Band gaps across crystals that contain cadmium, as calculated

Using BLYP as implemented in SIESTA, we computed the band gaps of 15 crystals that contain cadmium, and the table shows them side by side. Before these calculations, the crystal structures were relaxed with r2SCAN. The mean atomic mass is not a calculated result. It follows directly from the chemical formula.

| crystal | structure | band gap (eV) | mean atomic mass (u) |
|---|---|---|---|
| MgZn3CdSe5 | Imm2 | 1.38 | 73 |
| BaCd2AsP | P4mm | 0.41 | 94 |
| MgZnCdO3 | P2_1/m | 1.19 | 42 |
| CdPbP2 | I-42d | 0.00 | 95 |
| CdSiGeSnO7 | P1 | 2.33 | 40 |
| MgZnCd2S4 | P3m1 | 1.65 | 55 |
| SrCaCd4As4 | C2/m | 0.29 | 88 |
| NaCdSb | Pnma | 0.00 | 86 |
| CdPbAsP | I2_12_12_1 | 0.00 | 106 |
| CdPbAs2 | I-42d | 0.00 | 117 |
| Cd5Se2S3 | R3m | 0.85 | 82 |
| Cd3Ni | Cu3Au type | 0.00 | 99 |
| SrCaCd4P4 | C2/m | 0.91 | 70 |
| CdPbAsP | P-4 | 0.00 | 106 |
| ZnCd2TeSe2 | P-3m1 | 0.00 | 96 |

Among the 3 crystals that contain magnesium, the mean band gap is 1.41 eV, compared with 0.40 eV among the others. A larger band gap generally goes with a lower mean atomic mass here, although individual crystals may not follow it. The rule does not hold for every pair. BaCd2AsP has a larger band gap than NaCdSb (0.41 eV against 0.00 eV), yet a higher mean atomic mass (94 u against 86 u). Calculations of this kind do not show whether all of these crystals can be made. Some of them exist only on paper.